Computed band gap on the k-point mesh and net spin moment per atom for a set of crystals of space group P1

This table gives calculated band gap on the k-point mesh and net spin moment per atom for 15 crystals of space group P1. The method is r2SCAN, and the program is VASP. The geometries are those obtained by relaxing each crystal with PBE+U. Zero stands for any gap under 0.1 eV.

```
crystal       gap on the k-point mesh (eV)  net moment per atom (μB)
FeB2O4F                                1.4                      0.21
Zn2CrAs2O9                             0.7                      0.14
V2Cu5O6                                0.0                      0.23
MgTi2CrO6                              0.4                      0.00
LiCoP2O7                               0.8                      0.00
NaLuNi6O8                              0.0                      0.26
Ba2LaCo3O7                             0.0                      0.61
Zn7Fe2CoO10                            0.0                      0.15
Ca4Fe7Ni2O17                           0.0                      0.27
Mg2MnFe2O5                             1.1                      0.00
CoBi2O6                                0.0                      0.17
LiMn8O16                               0.0                      1.00
Ca3Co2O5                               1.5                      0.00
Ca4Mn2Fe7O17                           0.0                      0.53
Rb2Mn3Ge5O14                           0.5                      0.21
```

Crystals with a larger net spin moment per atom mostly have a smaller band gap on the k-point mesh. Compare FeB2O4F with MgTi2CrO6: a larger net spin moment per atom for FeB2O4F (0.21 μB against 0.00 μB) comes with a larger band gap on the k-point mesh (1.4 eV against 0.4 eV). A mean net spin moment per atom of 0.43 μB holds for the 4 crystals that contain manganese, against 0.19 μB for the rest.